# The Young's modulus, elastic constant C13 and elastic constant C44 of crystals that contain chromium

Below, 8 crystals that contain chromium are compared by their Young's modulus, elastic constant C13 and elastic constant C44, each calculated with PET-OMat-S as implemented in UPET 0.3.1.

| crystal | Young's modulus (GPa) | C13 (GPa) | C44 (GPa) |
|---|---|---|---|
| Sr2CrAuO4 (P4/mmm) | 120 | 30.1 | 22.9 |
| CrInCuRu (P4mm) | 97 | 98.3 | 78.6 |
| HfNbCrN3 (P3m1) | 284 | 151.6 | 115.7 |
| ZnCrSe2 (P3m1) | 31 | 42.0 | 7.3 |
| CrInFeO4 (R3m) | 77 | 94.9 | 49.4 |
| CrMoO6 (P4/mmm) | 204 | 10.5 | 57.5 |
| Ti3Cr2MoN6 (P-6) | 308 | 115.7 | 115.4 |
| Nb4CrCN4 (R3m) | 305 | 191.4 | 142.5 |

The Young's modulus spans from 31 GPa for ZnCrSe2 up to 308 GPa for Ti3Cr2MoN6. The elastic constant C44 and the Young's modulus tend to rise together, with a higher elastic constant C44 generally accompanied by a higher Young's modulus. Not every crystal follows this pattern. Compare CrInCuRu and Sr2CrAuO4, whose elastic constant C44 values are 78.6 GPa and 22.9 GPa, respectively. Although the elastic constant C44 of CrInCuRu is higher, its Young's modulus (97 GPa) is lower than that of Sr2CrAuO4 (120 GPa).